**Calculated mean nearest-neighbour distance and density of crystals of three elements**

For 11 crystals of three elements, tblite calculations at the GFN1-xTB level give the mean nearest-neighbour distance and density shown below. Mean atomic masses are fixed by the formulas and need no calculation.

```
crystal	mean nearest-neighbour distance (Å)	density (g/cm³)	mean atomic mass (u)
GaB7P8 (Pmm2)	1.9191	2.313	25
Si2Ge3C3 (R3m)	2.0544	4.380	39
Ga5BAs6 (Cm)	2.3208	5.114	67
Al2InP3 (Cmc2_1)	2.4176	3.156	44
Al2GaAs3 (P3m1)	2.4291	4.299	58
W4Se3S5 (P1)	2.4403	8.936	94
Ga4As3P (Amm2)	2.4691	4.700	67
Ga6As5P (P3m1)	2.4814	4.801	69
Ga4SbAs3 (Pmm2)	2.5177	5.135	78
SiGe4Sn3 (Cm)	2.5195	5.214	84
In7AsP6 (Imm2)	2.5857	4.710	76
```

Mean nearest-neighbour distance ranges from 1.9191 Å for GaB7P8 to 2.5857 Å for In7AsP6. The mean nearest-neighbour distance is mostly larger where the mean atomic mass is higher. W4Se3S5 and In7AsP6 break the pattern. The mean atomic mass of W4Se3S5 is higher (94 u against 76 u), but its mean nearest-neighbour distance is smaller (2.4403 Å against 2.5857 Å).